### Calculated net spin moment per atom and density of states near the Fermi level of films that contain manganese

We computed the net spin moment per atom and density of states near the Fermi level of 8 films that contain manganese at the vdW-DF-C09 level in SIESTA 5.4.2, and the table gathers the values. We used structures that had previously been relaxed with PBEsol.

| crystal | crystal structure | film | net moment per atom (μB) | DOS within 0.2 eV of the Fermi level (states/eV per atom) |
|---|---|---|---|---|
| MnO(001) | rock salt | 17.4 Å | 2.27 | 0.49 |
| Mn2NiPd(110) | P4/mmm | 8.1 Å | 2.17 | 0.55 |
| MnB(001) | Pnma | 8.1 Å | 0.73 | 0.69 |
| MnGaNi2(100) | I4/mmm | 7.5 Å | 1.03 | 0.75 |
| Mn3Ni3Sn2(0001) | – | 8 Å, Ni at the surface | 1.14 | 0.88 |
| BaMn2P2(101) | I4/mmm | 3.6 Å | 1.18 | 0.90 |
| Mn3Fe3Sn2(0001) | – | 8 Å, Fe at the surface | 1.35 | 0.99 |
| Mn3Sn(0001) | P6_3/mmc | 6.4 Å | 1.41 | 1.41 |

Knowing the density of states near the Fermi level of a crystal in this set says little about its net spin moment per atom. Averaged over the 3 crystals that contain tin, the density of states near the Fermi level is 1.09 states/eV per atom. For the remaining crystals it is 0.68 states/eV per atom. Looking at the density of states near the Fermi level, the largest value belongs to Mn3Sn(0001) (1.41 states/eV per atom) and the smallest to MnO(001) (0.49 states/eV per atom).